The values of density of states near the Fermi level, volume per atom and density in this table are calculated, not measured. They come from PBE runs in the unnamed code for 12 crystals of three elements. The mean atomic mass is not a calculated result. It follows from the formula.

```
crystal           structure  DOS within 0.2 eV of the Fermi level (states/eV per atom)  volume per atom (Å³)  density (g/cm³)  mean atomic mass (u)
YCoO3      cubic perovskite                                                      0.799                10.412             6.25                    39
ScIrSi3                I4mm                                                      0.320                16.471             6.48                    64
Ti4Co3Ni              Im-3m                                                      1.122                13.360             6.63                    53
ZnCoSn8                C222                                                      0.479                24.511             7.28                   107
ZnIn2Ag             Heusler                                                      0.403                21.997             7.60                   101
Cr6FeNi                Pm-3                                                      1.373                11.386             7.78                    53
VRuN2                P4/mmm                                                      0.885                 9.442             7.91                    45
GePb4C3                P3m1                                                      0.292                22.335             8.71                   117
In2Ni3Cu3              R-3m                                                      0.568                13.734             9.01                    75
NbWSi2               Pmc2_1                                                      0.691                14.979             9.23                    83
Mn2HgSn                Pmmm                                                      0.797                18.032             9.88                   107
WBiSb                Pmn2_1                                                      0.534                25.597            11.13                   172
```

A higher mean atomic mass usually goes with a larger volume per atom here. This is a tendency, not a strict rule. VRuN2 has a higher mean atomic mass than YCoO3, at 45 u against 39 u. Yet its volume per atom is smaller, at 9.442 Å³ against 10.412 Å³. WBiSb has the largest volume per atom in the table, at 25.597 Å³. VRuN2 has the smallest, at 9.442 Å³. Averaged over the 3 crystals that contain nickel, the volume per atom is 12.827 Å³. Averaged over all others, it is 18.197 Å³.